Computed density, band gap and lattice parameter a across crystals of space group R3m that contain carbon

Calculations with PBE+D3, carried out in CP2K 2026.2, give the density, band gap and lattice parameter a of the 10 crystals of space group R3m that contain carbon listed below.

```
crystal   density (g/cm³)  band gap (eV)  a (Å)
SiC                 3.214          2.090  3.080
GeSiC2              4.398          0.554  3.169
CuCNO               3.481          1.327  3.245
GeSn2C              6.516          0.000  3.264
SiSnC2              5.105          0.000  3.339
Li2Sn2C3            4.766          0.000  3.537
Si2GeC              3.651          0.000  3.543
CuCSN               2.975          2.106  3.781
CuSeCN              3.570          1.754  4.009
CuTeCN              3.829          1.287  4.314
```

- Averaged over the 3 crystals that contain tin, the band gap is 0.000 eV. For the remaining crystals the mean is 1.303 eV.
- A tendency can be seen for the density to be lower in crystals whose band gap is larger.
- Compared with Si2GeC, GeSiC2 has the larger band gap (0.554 eV against 0.000 eV). Even so, its density is higher: 4.398 g/cm³ against 3.651 g/cm³.